Band gaps for a set of crystals that contain tin

Calculations with RPBE in VASP gave the band gaps of 7 crystals that contain tin, which are listed here. The calculations used structures previously relaxed with PBEsol. The mean atomic mass is not a calculated result but follows from the formula.

```json
[
  {"crystal": "GeSnO4 (Cmmm)", "mean atomic mass (u)": 42.56, "band gap (eV)": 1.1},
  {"crystal": "SiGe3Sn4O16 (Immm)", "mean atomic mass (u)": 40.70, "band gap (eV)": 1.3},
  {"crystal": "Si3GeSn4O16 (Immm)", "mean atomic mass (u)": 36.99, "band gap (eV)": 1.9},
  {"crystal": "SnPb2Se3 (P-3m1)", "mean atomic mass (u)": 128.34, "band gap (eV)": 0.0},
  {"crystal": "TiSnS4 (Imma)", "mean atomic mass (u)": 49.14, "band gap (eV)": 0.0},
  {"crystal": "Si7Sn5 (Cm)", "mean atomic mass (u)": 65.85, "band gap (eV)": 0.3},
  {"crystal": "NiCu2Ag3Sn2 (Amm2)", "mean atomic mass (u)": 93.35, "band gap (eV)": 0.0}
]
```

- Across the table, the band gap generally falls as the mean atomic mass rises.
- The tendency does not hold for Si7Sn5 and TiSnS4. The mean atomic mass of Si7Sn5 is higher, 65.85 u against 49.14 u, but its band gap, 0.3 eV, is larger than that of TiSnS4, 0.0 eV.
- The 3 crystals that contain germanium have a mean band gap of 1.4 eV, the others one of 0.1 eV.

With RPBE, calculated band gaps are typically below the measured values.